Computed ionisation energy, electron affinity and band gap for films with (010) faces

Calculations with revPBE+D3(BJ) in VASP provided the ionisation energy, electron affinity and band gap of 9 films with (010) faces, which are listed in the table below. The crystal structures used in these calculations had previously been relaxed with PBEsol.

```
crystal        crystal structure                     film  ionisation energy (eV)  electron affinity (eV)  band gap (eV)
SrCl2(010)                     –  13 Å, Cl at the surface                   7.440                     2.1           5.34
CaCdS2O8(010)               Amm2                   10.4 Å                   7.414                     3.6           3.80
Sr2BrCl3(010)                  –  13 Å, Br at the surface                   7.091                     2.3           4.80
Sr2ICl3(010)                   –   13 Å, I at the surface                   6.578                     2.4           4.14
Sr2Cl3F(010)                   –   13 Å, F at the surface                   6.345                     1.2           5.09
Al5As3P2(010)                 Cm                    4.0 Å                   5.694                     3.6           2.06
ZnCd3Te4(010)                 Cm                   11.3 Å                   5.206                     3.5           1.72
LiAsSe2(010)                  Cc                    5.4 Å                   5.176                     4.2           0.99
In3Sb2P(010)                Imm2                   20.1 Å                   4.442                     4.1           0.30
```

With 5.34 eV, the band gap of SrCl2(010) is the largest in the table. That of In3Sb2P(010), 0.30 eV, is the smallest. Crystals with a larger band gap tend to have a smaller electron affinity. One counterexample is CaCdS2O8(010), whose band gap of 3.80 eV is larger than that of ZnCd3Te4(010) (1.72 eV). Its electron affinity of 3.6 eV is nevertheless larger than the 3.5 eV found for ZnCd3Te4(010). The mean band gap is 4.84 eV among the 4 crystals that contain chlorine and 1.77 eV among the others.